### Table of band gap and effective electron mass for crystals that contain germanium

Listed are 18 crystals that contain germanium with their band gap and effective electron mass, as calculated in GPAW 26.7.0 with GLLB-SC. These calculations used structures relaxed previously with PBEsol. The mean atomic mass was derived from the formula alone.

| crystal | structure | band gap (eV) | electron mass (mₑ) | mean atomic mass (u) |
|---|---|---|---|---|
| GeSn2N4 | I-42d | 1.7 | 0.13 | 52.30 |
| MgGeN2 | P3m1 | 1.3 | 0.19 | 31.24 |
| Si2Ge3Sn | I-4m2 | 0.5 | 0.21 | 65.46 |
| HfGe5N8 | I-4 | 2.7 | 0.24 | 46.69 |
| Si4GeSn | C222_1 | 0.8 | 0.28 | 50.61 |
| GeSnSe2S2 | C2 | 2.9 | 0.32 | 68.90 |
| HfGe3O8 | Immm | 3.6 | 0.32 | 43.70 |
| HfSiGe2O8 | Cmmm | 4.5 | 0.37 | 39.99 |
| Ge2SiN4 | R3m | 3.7 | 0.38 | 32.77 |
| Hf2Si2GeSnN8 | Pm | 3.2 | 0.38 | 51.18 |
| MgGeO3 | C2/m | 5.3 | 0.39 | 28.99 |
| MgGeO3 | R-3 | 6.7 | 0.41 | 28.99 |
| GeO2 | P3_221 | 6.3 | 0.46 | 34.88 |
| CdGePbTe4 | I-4 | 0.6 | 0.48 | 128.95 |
| Hf2Si3GeN8 | Pm | 4.0 | 0.52 | 44.71 |
| Si3GeO8 | P-4 | 8.9 | 0.68 | 23.74 |
| SiGeS4 | I-4 | 3.9 | 0.83 | 38.16 |
| TiGe2O6 | C2 | 7.0 | 1.37 | 32.12 |

A tendency showed between effective electron mass and band gap: the two mostly rose together. Against this tendency, CdGePbTe4 had a larger effective electron mass than HfGe3O8 (0.48 mₑ and 0.32 mₑ) but a smaller band gap (0.6 eV and 3.6 eV). In effective electron mass, the table spanned 0.13 mₑ (GeSn2N4) to 1.37 mₑ (TiGe2O6).